### Calculated elastic constant C12, Young's modulus and elastic constant C44 of crystals that contain platinum

Each row of the table is one of 16 crystals that contain platinum. The elastic constant C12, Young's modulus and elastic constant C44 are given for each. The calculations used MACE-MPA-0 and were run in MACE 0.3.16.

```
crystal,C12 (GPa),Young's modulus (GPa),C44 (GPa)
GaIn3Pt2 (P-4m2),63.6,61.0,22.9
Al2CuPt2 (P3m1),117.8,116.3,33.9
Al4CoPt (I422),140.5,135.6,42.8
PtMoSi (half-Heusler),209.9,54.0,42.9
PdPt3 (R-3m),190.4,155.1,43.9
Al2Pt (antifluorite),99.7,100.3,46.2
Fe2Co2Au3Pt (P4mm),113.8,127.6,49.5
CoNi4Pd8Pt3 (R3m),142.6,169.9,51.0
FeNi2Pt (P3m1),166.2,193.2,59.5
Hf2NiPtSn2 (R3m),99.9,162.1,62.1
AlPtMo6 (Pm-3),175.6,244.5,68.9
Co3PtSi4 (R3),174.7,212.3,74.4
Al4NiCu2Pt (P4/mmm),146.3,91.6,80.2
AlPtW6 (Pm-3),213.3,324.8,97.8
Fe3Ni3Pt2 (P4mm),167.7,220.3,115.7
PtIr3 (Cu3Au type),282.0,449.0,196.8
```

Now compare Young's modulus and elastic constant C44. Crystals with a higher Young's modulus mostly have a higher elastic constant C44 as well. This is a tendency, not a strict rule. The trend does not hold for every pair. Compare PdPt3 with Al4NiCu2Pt. The Young's modulus of PdPt3 is 155.1 GPa, that of Al4NiCu2Pt is 91.6 GPa. But the elastic constant C44 of PdPt3 is lower, at 43.9 GPa against 80.2 GPa. We see the same kind of exception for Al4CoPt and Al2Pt. The Young's modulus is higher for Al4CoPt (135.6 GPa) than for Al2Pt (100.3 GPa). The elastic constant C44 does not follow. It is lower for Al4CoPt (42.8 GPa) than for Al2Pt (46.2 GPa). For PtIr3 the elastic constant C44 is 196.8 GPa. No crystal in the table goes above that. For GaIn3Pt2 it is 22.9 GPa, and none goes below.

Not all of these crystals may be possible to make. Calculations of this kind do not show it, and some exist only on paper.